## Defect formation energy and gap between filled and empty levels of point defects in crystals that contain molybdenum

Below you will find 10 point defects in crystals that contain molybdenum with their defect formation energy and gap between filled and empty levels, all of them computed with PBE in Quantum ESPRESSO 7.5.

<table>
<tr><th>crystal</th><th>crystal structure</th><th>defect</th><th>defect formation energy (eV)</th><th>gap between filled and empty levels (eV)</th></tr>
<tr><td>WMoO6</td><td>P4cc</td><td>W vacancy, cell of 31 atoms</td><td>17.69</td><td>0.00</td></tr>
<tr><td>MgMoH2O5</td><td>P-1</td><td>Mg vacancy, cell of 35 atoms</td><td>8.20</td><td>3.46</td></tr>
<tr><td>Ba2MnMoO6</td><td>Fm-3m</td><td>Ba vacancy, cell of 29 atoms</td><td>4.98</td><td>0.00</td></tr>
<tr><td>MoS2</td><td>–</td><td>Mo vacancy, sheet, cell of 35 atoms</td><td>4.55</td><td>0.16</td></tr>
<tr><td>Ba2NiMoO6</td><td>Fm-3m</td><td>O vacancy, cell of 29 atoms</td><td>3.38</td><td>0.00</td></tr>
<tr><td>W2MoS6</td><td>–</td><td>S vacancy (next to 2 Mo and 1 W), sheet, cell of 26 atoms</td><td>2.78</td><td>0.92</td></tr>
<tr><td>W2MoSi6</td><td>C222</td><td>Si vacancy (next to 3 Mo, 5 Si and 2 W), cell of 35 atoms</td><td>0.99</td><td>0.00</td></tr>
<tr><td>MgMo2P2O10</td><td>P1</td><td>Mo vacancy (site 2 of 2), cell of 29 atoms</td><td>0.83</td><td>0.02</td></tr>
<tr><td>MoTeS</td><td>–</td><td>Te-on-S antisite, sheet, cell of 36 atoms</td><td>0.67</td><td>1.12</td></tr>
<tr><td>CdMoSnO6</td><td>P312</td><td>H interstitial, cell of 28 atoms</td><td>-0.82</td><td>0.11</td></tr>
</table>

Of all the crystals here, the W vacancy in WMoO6 has the highest defect formation energy (17.69 eV), while the H interstitial in CdMoSnO6 has the lowest (-0.82 eV). The defect formation energy does not follow the gap between filled and empty levels in any obvious pattern here.

All defects here are neutral. Their energies refer to atoms exchanged with the pure elements.